Calculated values of density and mean nearest-neighbour distance follow for 10 crystals of space group P-6m2 that contain copper. Method: PBE. Program: VASP.

```
crystal,density (g/cm³),mean nearest-neighbour distance (Å)
Ta3Cu5,11.9,2.49
LiCuAu2Se2,9.9,2.71
TiTaCu2,9.7,2.76
In2NiCu2Pd,9.2,2.60
ZnCu3,8.5,2.58
V2CuAuSe4,7.3,2.42
V2CuAuTe4,6.5,2.58
V2CuAuS4,6.1,2.29
MgZrCu2O4,5.1,2.07
Sc2CuGeN4,4.7,2.03
```

At the top of the range in mean nearest-neighbour distance stands TiTaCu2, with 2.76 Å. At the bottom stands Sc2CuGeN4, with 2.03 Å. The tendency is for the mean nearest-neighbour distance to be larger in crystals whose density is higher. Ta3Cu5 and In2NiCu2Pd are an exception. The density of Ta3Cu5, 11.9 g/cm³, exceeds that of In2NiCu2Pd, 9.2 g/cm³, yet the mean nearest-neighbour distance of Ta3Cu5 is smaller: 2.49 Å against 2.60 Å. Along V2CuAuS4 2.29 Å, V2CuAuSe4 2.42 Å, V2CuAuTe4 2.58 Å only one element changes, moving down its group. Each step raises the mean nearest-neighbour distance.

PBE usually gives volumes slightly larger than measured, and so densities slightly too low.